### Calculated mean nearest-neighbour distance, Fermi velocity and degree of spin polarisation near the Fermi level of crystals that contain cobalt

Listed below are mean nearest-neighbour distance, Fermi velocity and degree of spin polarisation near the Fermi level for 10 crystals that contain cobalt. None of the values is measured, since all come from PBEsol calculations in VASP.

| crystal | mean nearest-neighbour distance (Å) | mean Fermi velocity (×10⁵ m/s) | degree of spin polarisation (%) |
|---|---|---|---|
| CoNi3 (P4/mmm) | 2.40 | 1.9 | 78.34 |
| MnCo2Pt (Pmmm) | 2.44 | 2.2 | 3.45 |
| Co3Mo (Cu3Au type) | 2.50 | 2.4 | 4.09 |
| FeCoPd (P3m1) | 2.48 | 2.4 | 71.30 |
| Fe2CoRh (Heusler) | 2.50 | 2.9 | 70.64 |
| AlCoPt (P3m1) | 2.47 | 3.2 | 22.63 |
| Mn2CoRh (Heusler) | 2.52 | 3.3 | 78.32 |
| CoRuMo2 (P3m1) | 2.58 | 3.3 | 10.26 |
| Co2RhIr (R-3m) | 2.57 | 3.5 | 11.76 |
| CoAg2 (CdI2 type) | 2.69 | 3.7 | 68.34 |

CoAg2 shows the largest mean nearest-neighbour distance in the table, with 2.69 Å. CoNi3 lies at the other end, with 2.40 Å. In most cases, a higher Fermi velocity goes with a larger mean nearest-neighbour distance. A counterexample is found in AlCoPt and Co3Mo. With 3.2 ×10⁵ m/s against 2.4 ×10⁵ m/s, AlCoPt has the higher Fermi velocity. With 2.47 Å against 2.50 Å, its mean nearest-neighbour distance is still smaller than that of Co3Mo.